The table below lists the density and volume per atom of 13 crystals of space group P6/mmm that contain boron, as I calculated them with PBE in VASP. Unlike the other columns, the mean atomic mass comes from the formula, not from the calculations.

\begin{tabular}{lrrr}
\hline
crystal & density (g/cm³) & mean atomic mass (u) & volume per atom (Å³) \\
\hline
WB2 & 12.8 & 68.5 & 8.88 \\
B3As & 4.4 & 26.8 & 10.22 \\
TaZn2B3 & 8.8 & 57.4 & 10.88 \\
W2B5 & 8.8 & 60.2 & 11.43 \\
HfSi3B2 & 6.7 & 47.4 & 11.69 \\
LuRu3B2 & 10.6 & 83.3 & 13.06 \\
ZrTi2B3 & 4.0 & 36.6 & 15.37 \\
W5B & 16.7 & 155.0 & 15.44 \\
B3As2 & 3.6 & 36.5 & 16.91 \\
Sc3B2N & 2.7 & 28.4 & 17.30 \\
TaSi5B2 & 3.8 & 42.9 & 18.71 \\
Ca2B5 & 1.6 & 19.2 & 19.77 \\
ScB2Sb3 & 6.0 & 72.0 & 20.02 \\
\hline
\end{tabular}

Where the mean atomic mass is higher, the density tends to be higher too. The tendency does not hold for ScB2Sb3 and TaZn2B3. The mean atomic mass of ScB2Sb3 is higher (72.0 u against 57.4 u), but its density (6.0 g/cm³) is lower than that of TaZn2B3 (8.8 g/cm³). The lower density of ScB2Sb3 comes from the larger volume per atom: 20.02 Å³ for ScB2Sb3 against 10.88 Å³ for TaZn2B3. This more than makes up for the heavier atoms of ScB2Sb3. In this table the highest density belongs to W5B, with 16.7 g/cm³, and the lowest density to Ca2B5, with 1.6 g/cm³. A mean density of 12.8 g/cm³ is found for the 3 crystals that contain tungsten, against 5.2 g/cm³ for the remaining ones.